Results for crystals of space group Pmm2: density, mean nearest-neighbour distance and density of states near the Fermi level

This table holds calculated density, mean nearest-neighbour distance and density of states near the Fermi level for 11 crystals of space group Pmm2. The calculations were done in SIESTA 5.4.2 at the WC level. Unlike the other columns, the mean atomic mass is taken from the formula, not from the calculations.

| crystal | mean atomic mass (u) | density (g/cm³) | mean nearest-neighbour distance (Å) | DOS within 0.2 eV of the Fermi level (states/eV per atom) |
|---|---|---|---|---|
| NbCrW2C4 | 70 | 11.469 | 2.1405 | 0.4 |
| TiNbW2C4 | 70 | 10.787 | 2.1841 | 0.7 |
| Fe2Co2Ni3Pd | 64 | 9.435 | 2.4706 | 0.7 |
| Ni2SiGe | 55 | 7.435 | 2.3572 | 0.3 |
| TiNbW2Si4 | 78 | 8.668 | 2.5989 | 0.5 |
| In2B2AsP3 | 52 | 4.719 | 2.1852 | 0.1 |
| YZrHf2 | 134 | 9.455 | 3.1462 | 0.8 |
| HfTi3Si2Ge2 | 65 | 6.867 | 2.6279 | 0.5 |
| Co2Ni3PdRu2 | 75 | 10.568 | 2.5133 | 1.6 |
| Zn3BiP | 87 | 6.664 | 2.5131 | 0.2 |
| CsGaSeO | 74 | 4.878 | 2.2978 | 0.2 |

Crystals with a higher density mostly have a higher density of states near the Fermi level as well. One exception is NbCrW2C4. Its density is higher than that of Fe2Co2Ni3Pd (11.469 g/cm³ against 9.435 g/cm³), and still its density of states near the Fermi level, at 0.4 states/eV per atom, is lower than that of Fe2Co2Ni3Pd, at 0.7 states/eV per atom. No crystal in the table exceeds the density of states near the Fermi level of Co2Ni3PdRu2, which is 1.6 states/eV per atom, and none falls below that of In2B2AsP3, which is 0.1 states/eV per atom.